Here we turn to 8 crystals of space group P6_3/mmc that contain arsenic. Their mean nearest-neighbour distance and formation energy, as listed in the table, come from calculations with SevenNet-0 performed in SevenNet. The column for mean atomic mass stands apart from the others, being derived from the formula rather than calculated.

\begin{tabular}{lrrr}
\hline
crystal & mean nearest-neighbour distance (Å) & mean atomic mass (u) & formation energy (eV/atom) \\
\hline
LaAs & 3.02 & 106.9 & -1.3318 \\
ZrAs & 2.73 & 83.1 & -1.1385 \\
V2AsC & 2.19 & 47.2 & -0.5800 \\
CaHgAs & 2.96 & 105.2 & -0.5575 \\
CaAgAs & 2.81 & 74.3 & -0.7673 \\
TiAs & 2.57 & 61.4 & -0.9539 \\
CeNiAs & 2.61 & 91.2 & -1.0570 \\
CaAuAs & 2.80 & 104.0 & -0.8822 \\
\hline
\end{tabular}

The mean nearest-neighbour distance ranges from 2.19 Å for V2AsC to 3.02 Å for LaAs. Where the mean nearest-neighbour distance is larger, the mean atomic mass is usually higher too. A comparison of CaAgAs with CeNiAs runs the other way. With 2.81 Å against 2.61 Å, the mean nearest-neighbour distance of CaAgAs is larger, while its mean atomic mass, 74.3 u against 91.2 u, is lower. A close match in mean nearest-neighbour distance does not guarantee a similar mean atomic mass. For CaAgAs and CaAuAs, the mean nearest-neighbour distance is 2.81 Å and 2.80 Å, whereas the mean atomic mass is 74.3 u and 104.0 u.